Crystals that contain selenium: bulk modulus and minimum optical phonon frequency

The table below gives the bulk modulus and minimum optical phonon frequency of 13 crystals that contain selenium. All values were obtained from PET-MAD-S 1.6 calculations carried out in UPET.

| crystal | structure | bulk modulus (GPa) | min. optical phonon at Γ (cm⁻¹) |
|---|---|---|---|
| RuSe2 | Pnnm | 135.64 | 135.35 |
| IrTeSe | Pmn2_1 | 106.84 | 85.52 |
| Zn3Be2SeS4 | I-4m2 | 79.60 | 75.76 |
| Ge4SeS7 | R3m | 57.73 | 82.00 |
| Zn5Cd2Se7 | R3m | 55.91 | 23.28 |
| CuAgSnSe3 | Cm | 52.85 | 32.16 |
| Zn3Te2Se | P3m1 | 50.28 | 43.15 |
| Cd6TeSe3S2 | P3m1 | 49.33 | 21.56 |
| SnPb5TeSe5 | P3m1 | 45.75 | 17.05 |
| CdHg2Te2Se | P3m1 | 40.34 | 14.90 |
| Ga2In2SeS3 | Pm | 27.89 | 52.86 |
| Ge2Sn2Te3Se | Cm | 26.09 | 46.31 |
| RbTe2Se6 | R-3m | 22.45 | -59.16 |

The bulk modulus and the minimum optical phonon frequency broadly increase together across the table. Zn5Cd2Se7 and Ga2In2SeS3 depart from this pattern: with 55.91 GPa against 27.89 GPa, Zn5Cd2Se7 has the higher bulk modulus, yet its minimum optical phonon frequency of 23.28 cm⁻¹ is lower than the 52.86 cm⁻¹ found for Ga2In2SeS3.

Cd6TeSe3S2 also departs from the trend when compared with Ge2Sn2Te3Se, as it combines a higher bulk modulus (49.33 GPa versus 26.09 GPa) with a lower minimum optical phonon frequency (21.56 cm⁻¹ versus 46.31 cm⁻¹). The highest bulk modulus in the table is that of RuSe2 (135.64 GPa), and the lowest is that of RbTe2Se6 (22.45 GPa). In the table, imaginary phonon frequencies are given as negative values. Their presence shows that the structure is not stable in this form.